Each row of the table below is one of 14 films that contain gallium. The columns give the surface energy and mean nearest-neighbour distance, which we calculated with MACE-MPA-0+D3(BJ) in MACE 0.3.16.

| crystal | crystal structure | film | surface energy (J/m²) | mean nearest-neighbour distance (Å) |
|---|---|---|---|---|
| GaIn2As3(100) | I-4m2 | 8.4 Å | 0.676 | 2.556 |
| GaIn2AsP2(100) | Imm2 | 4.2 Å | 0.686 | 2.407 |
| Ga5As2P3(100) | I-4m2 | 7.9 Å | 0.908 | 2.361 |
| Ga3SbAs2(010) | Cc | 10.7 Å | 0.705 | 2.474 |
| Ga2InAs2P(100) | Imm2 | 4.0 Å | 0.711 | 2.410 |
| Al2GaAsP2(11-20) | P3m1 | 7.8 Å | 0.962 | 2.345 |
| Al2Ga3As5(11-20) | R3m | 6.1 Å | 0.858 | 2.433 |
| GaAlAs2(11-20) | P3m1 | 8.1 Å | 0.794 | 2.441 |
| AlGaInAs3(11-20) | P3m1 | 8.1 Å | 0.731 | 2.477 |
| Al2Ga2SiO8(001) | C2/m | 15.0 Å | 1.752 | 1.806 |
| Ga4InP5(11-20) | R3m | 5.9 Å | 0.909 | 2.345 |
| Ga2InSbAs2(11-20) | P3m1 | 8.6 Å | 0.642 | 2.520 |
| Sr2GaSbO6(100) | I4/m | 8.3 Å | 1.385 | 2.043 |
| Al4GaSb4P(11-20) | R3m | 6.4 Å | 0.676 | 2.539 |

When we sorted the crystals by surface energy, the mean nearest-neighbour distance mostly went the other way: where the surface energy was higher, the mean nearest-neighbour distance was usually smaller. Not all crystals followed this. Compared with GaIn2AsP2(100), GaAlAs2(11-20) had a higher surface energy, 0.794 J/m² against 0.686 J/m², and still a larger mean nearest-neighbour distance, 2.441 Å against 2.407 Å. The mean surface energy was 0.767 J/m² for the 10 crystals that contain arsenic and 1.181 J/m² for all the others. Of all the crystals, Al2Ga2SiO8(001) had the highest surface energy (1.752 J/m²), while Ga2InSbAs2(11-20) had the lowest (0.642 J/m²).